Surface energy, work function and density of states near the Fermi level of films with (110) faces

The table lists the surface energy, work function and density of states near the Fermi level of 7 films with (110) faces, all calculated with PBE in the unnamed code.

| crystal | crystal structure | film | surface energy (J/m²) | work function (eV) | DOS within 0.2 eV of the Fermi level (states/eV per atom) |
|---|---|---|---|---|---|
| TiTa3(110) | Fm-3m | 9.3 Å | 2.17 | 4.7 | 1.63 |
| Mo(110) | bcc | 8.9 Å | 2.87 | 4.6 | 0.97 |
| Co(110) | fcc | 3.7 Å | 2.50 | 4.3 | 1.51 |
| Al5CoNi4(110) | P4/m | 9.1 Å | 2.07 | 4.3 | 0.57 |
| InAuSn(110) | C2/m | 10.7 Å | 0.51 | 4.1 | 0.47 |
| HfTiSi2(110) | P2_1/m | 6.0 Å | 2.04 | 3.4 | 0.79 |
| TiH2(110) | fluorite | 14.1 Å | 1.63 | 3.2 | 0.56 |

The surface energy ranges from 0.51 J/m² for InAuSn(110) up to 2.87 J/m² for Mo(110). Crystals with a higher density of states near the Fermi level tend to have a higher surface energy as well. Not every pair fits, however. Compared with Mo(110), TiTa3(110) has the higher density of states near the Fermi level, 1.63 states/eV per atom against 0.97 states/eV per atom, and still its surface energy of 2.17 J/m² is lower than the 2.87 J/m² of Mo(110).